Calculated defect formation energy, outward shift of the neighbours and maximum shift of a host atom for point defects in crystals that contain antimony

Here we have 12 point defects in crystals that contain antimony, and for each one the table lists the defect formation energy, outward shift of the neighbours and maximum shift of a host atom, which we calculated with PBE+D3(BJ) in VASP 6.6.1.

| crystal | crystal structure | defect | defect formation energy (eV) | mean outward shift of neighbours (Å) | max. shift of a host atom (Å) |
|---|---|---|---|---|---|
| Sb6Te8Se | Cm | Se-on-Te antisite (site 4 of 5), cell of 30 atoms | -0.13 | -0.04 | 0.06 |
| Bi2SbTe3 | P3m1 | Sb-on-Bi antisite (site 4 of 4), cell of 36 atoms | 0.05 | -0.06 | 0.06 |
| Bi3Sb3Te8Se | Cm | Sb-on-Bi antisite (site 2 of 3), cell of 30 atoms | 0.27 | -0.05 | 0.07 |
| BiSbTe3 | P2_1/m | Bi-on-Sb antisite, cell of 30 atoms | -0.27 | 0.06 | 0.08 |
| Sb2Te2Se | P1 | Te-on-Sb antisite (site 1 of 4), cell of 30 atoms | 0.95 | 0.02 | 0.09 |
| BiSbTeSe2 | R3m | Te-on-Bi antisite, cell of 35 atoms | 1.46 | -0.07 | 0.11 |
| InSb3S6 | R3m | S vacancy (site 1 of 6), cell of 29 atoms | 1.50 | -0.16 | 0.17 |
| AgSbBr4 | P2/m | Ag vacancy, cell of 23 atoms | 0.57 | 0.00 | 0.18 |
| BiSbSe2 | P3m1 | Se-on-Bi antisite (site 2 of 3), cell of 36 atoms | 1.84 | -0.07 | 0.26 |
| Bi2Sb2Te3Se3 | R3m | Te vacancy (site 3 of 3), cell of 29 atoms | 1.79 | -0.17 | 0.26 |
| Sb4Te3Se3 | P2/m | Sb vacancy (site 1 of 2), cell of 29 atoms | 1.55 | -0.03 | 0.36 |
| Sb2Se3 | Pnma | Se vacancy (3-fold site), cell of 39 atoms | 1.68 | -0.23 | 0.64 |

Among these crystals, the Bi-on-Sb antisite in BiSbTe3 has the largest outward shift of the neighbours, 0.06 Å, while the Se vacancy in Sb2Se3 has the smallest, -0.23 Å. If you sort by defect formation energy, the outward shift of the neighbours mostly goes down, so a higher defect formation energy tends to come with a smaller outward shift of the neighbours. Against the trend, the Te-on-Sb antisite in Sb2Te2Se has a higher defect formation energy than the Se-on-Te antisite in Sb6Te8Se, 0.95 eV against -0.13 eV, and an outward shift of the neighbours that is larger, 0.02 Å against -0.04 Å. Averaged over the 8 crystals that contain tellurium, the outward shift of the neighbours is -0.04 Å, while the others come to -0.12 Å.

Here every defect is neutral, and the pure elements serve as the source and sink for the exchanged atoms.